For 9 crystals of space group Cm, the minimum optical phonon frequency, shear modulus and density were calculated with MACE at the MACE-MPA-0 level. The results are given in the table. Unlike the other quantities, the mean atomic mass follows from the composition alone and was not obtained from the calculations.

| crystal | min. optical phonon at Γ (cm⁻¹) | shear modulus (GPa) | mean atomic mass (u) | density (g/cm³) |
|---|---|---|---|---|
| Sn4Pb2Se5S | 20.48 | 19.5 | 110 | 6.483 |
| Sn4Se3S5 | 51.56 | 21.6 | 73 | 4.763 |
| Al4GaSb5 | 56.15 | 25.4 | 79 | 4.369 |
| AlGa4BSb6 | 47.96 | 26.0 | 87 | 5.224 |
| Ga5InP6 | 74.63 | 40.6 | 54 | 4.114 |
| GdGa2InO6 | 58.35 | 45.6 | 51 | 6.483 |
| Co3NiCu2 | 105.30 | 85.6 | 60 | 8.887 |
| Al2Ga3InN6 | 106.01 | 96.2 | 38 | 5.335 |
| Hf2Ta3NbC6 | 91.05 | 222.4 | 89 | 12.672 |

The minimum optical phonon frequency and the shear modulus are found to rise together in most cases. Not every pair fits. For Sn4Se3S5 the minimum optical phonon frequency is 51.56 cm⁻¹ and the shear modulus is 21.6 GPa. For AlGa4BSb6 they are 47.96 cm⁻¹ and 26.0 GPa. The shear modulus of Sn4Se3S5 is lower, although its minimum optical phonon frequency is higher.